Computed maximum zone-centre phonon frequency without LO shift and formation energy in crystals of two elements

The table below lists the maximum zone-centre phonon frequency without LO shift and formation energy of 11 crystals of two elements, which I calculated with PW91 in GPAW.

```
crystal     structure  max. phonon at Γ, no LO shift (cm⁻¹)  formation energy (eV/atom)
InC          P6_3/mmc                                   468                        1.35
NbBi           I4_1md                                   199                        0.27
BAs          wurtzite                                   685                       −0.01
Mg2Bi    antifluorite                                   150                       −0.08
GaAs         wurtzite                                   258                       −0.34
GaP       zinc blende                                   353                       −0.42
BP           wurtzite                                   796                       −0.43
PbS         rock salt                                    40                       −0.57
PbSe        rock salt                                    31                       −0.57
HfB2           P6/mmm                                   794                       −1.00
BN           wurtzite                                  1116                       −1.20
```

The formation energy ranged from −1.20 eV/atom for BN up to 1.35 eV/atom for InC. There was no clear trend between the maximum zone-centre phonon frequency without LO shift and the formation energy in this set. With only one element replaced by the next one down its group, the formation energy went up each time (BN −1.20 eV/atom, BP −0.43 eV/atom, BAs −0.01 eV/atom). Averaged over the 4 crystals that contain boron, the formation energy was −0.66 eV/atom. For the others the mean was −0.05 eV/atom.